For 18 crystals of space group P-3m1, the density and elastic constant C13 were calculated with PET-MAD-S 1.6, using UPET, and the results are collected in the following table. Unlike the other columns, the mean atomic mass is obtained from the formula alone and was not calculated.

| crystal | density (g/cm³) | C13 (GPa) | mean atomic mass (u) |
|---|---|---|---|
| AuSn2Bi | 9.72 | 54.45 | 161 |
| InAu3Ge4 | 9.96 | 55.25 | 125 |
| CsTlBr2 | 4.85 | 12.60 | 124 |
| Mg2CdBi2 | 6.72 | 26.26 | 116 |
| Ta5VC6 | 13.24 | 178.17 | 86 |
| Lu2InN3 | 10.85 | 84.68 | 84 |
| HfMo3N4 | 10.36 | 214.51 | 65 |
| BaSrMg4As4 | 3.96 | 23.65 | 62 |
| Mg3Pd2 | 5.09 | 46.30 | 57 |
| Be2HgP2 | 5.96 | 51.88 | 56 |
| LiLaCu2P2 | 5.74 | 47.33 | 56 |
| Zr6CN5 | 7.07 | 137.09 | 52 |
| SiGe | 3.90 | 30.27 | 50 |
| P3Se2S | 4.35 | 73.84 | 47 |
| Mg3Se2S | 3.72 | 36.79 | 44 |
| Ca2AsF | 3.03 | 3.46 | 44 |
| Rb4VGaF12 | 3.87 | 10.34 | 38 |
| GaIn2H9 | 3.37 | 40.67 | 26 |

On the whole, a higher density is accompanied by a higher elastic constant C13, though some exceptions occur. An exception to this is found in CsTlBr2 and GaIn2H9. The density of CsTlBr2 is higher (4.85 g/cm³ against 3.37 g/cm³), yet its elastic constant C13 is lower, at 12.60 GPa compared with 40.67 GPa. Likewise, the tendency is not followed by Mg2CdBi2 and P3Se2S. For Mg2CdBi2, a density of 6.72 g/cm³ is found, against 4.35 g/cm³ for P3Se2S, while the elastic constant C13 of Mg2CdBi2 (26.26 GPa) is lower than that of P3Se2S (73.84 GPa).